Calculated volume per atom and band gap of crystals that contain lithium

This table contains the volume per atom and band gap of 8 crystals that contain lithium. All values were obtained from calculations with r2SCAN+rVV10 in VASP.

```
crystal,structure,volume per atom (Å³),band gap (eV)
LiInO,P4/mmm,13.150,0.000
Li2GaPt,F-43m,13.418,0.000
LiGa2Pt,Heusler,14.093,0.000
LiAu,CsCl type,14.635,0.000
LiS,P6_3/mmc,16.129,1.367
LiCdP,half-Heusler,18.691,1.105
LiBr,rock salt,20.115,5.911
LiBr,I4/mmm,23.929,5.244
```

As a general tendency, rather than a rule, the crystals with a larger volume per atom are also those with a larger band gap. LiCdP departs from this tendency: its volume per atom is larger than that of LiS (18.691 Å³ against 16.129 Å³), yet its band gap is smaller (1.105 eV against 1.367 eV).